Calculations with TPSS in VASP supplied the density, lattice parameter a and maximum zone-centre phonon frequency without LO shift of the 6 crystals with the rock-salt structure shown in the table. The mean atomic mass is determined by the formula and is independent of the calculations.

```
crystal,density (g/cm³),mean atomic mass (u),a (Å),"max. phonon at Γ, no LO shift (cm⁻¹)"
PbSe,8.0,143.09,6.179,54.34
CeS,6.3,86.09,5.663,287.51
PbS,7.4,119.63,5.971,80.17
ScN,4.3,29.48,4.513,316.73
LaBi,7.9,173.94,6.634,106.95
ZrN,7.2,52.62,4.592,496.44
```

The lattice parameter a is largest for LaBi, with 6.634 Å, and smallest for ScN, with 4.513 Å. Sorting the table by mean atomic mass gives the same order as sorting it by lattice parameter a, with no exceptions.